### A table of distance to the site's neighbours and change in volume per atom for point defects in crystals that contain nitrogen

Calculated distance to the site's neighbours and change in volume per atom are given for 8 point defects in crystals that contain nitrogen, using PET-OMat-S as implemented in UPET 0.3.1.

\begin{tabular}{lrrrr}
\hline
crystal & crystal structure & defect & mean distance to neighbours (Å) & change in volume (\%) \\
\hline
B6PN5 & P31m & 25\% C & 1.6198 & -2.745 \\
Al2GaN3 & Cmc2\_1 & Si-doped, cell of 24 atoms & 1.7946 & -2.152 \\
Ga3InN4 & P3m1 & 6.25\% C & 1.9778 & 0.955 \\
Al2Ga4As3N3 & P3m1 & In-doped, cell of 36 atoms & 2.3057 & 1.364 \\
MgSiN2 & R-3m & In-doped, cell of 28 atoms & 2.2274 & 2.521 \\
ZrHf7CN7 & Cm & S-doped, cell of 32 atoms & 2.4546 & 2.930 \\
TaNb2CN2 & P3m1 & 12.5\% Bi & 2.4515 & 3.596 \\
Sc4InN5 & R-3m & 25\% Ca & 2.4604 & 5.357 \\
\hline
\end{tabular}

With 2.4604 Å, the distance to the site's neighbours of Sc4InN5 with 25% Ca is the largest in the set. At the other end, B6PN5 with 25% C has 1.6198 Å. Crystals with a larger change in volume per atom tend to have a larger distance to the site's neighbours as well. An exception is In-doped MgSiN2, whose change in volume per atom of 2.521 % exceeds that of In-doped Al2Ga4As3N3 (1.364 %), yet whose distance to the site's neighbours (2.2274 Å) is smaller than that of In-doped Al2Ga4As3N3 (2.3057 Å).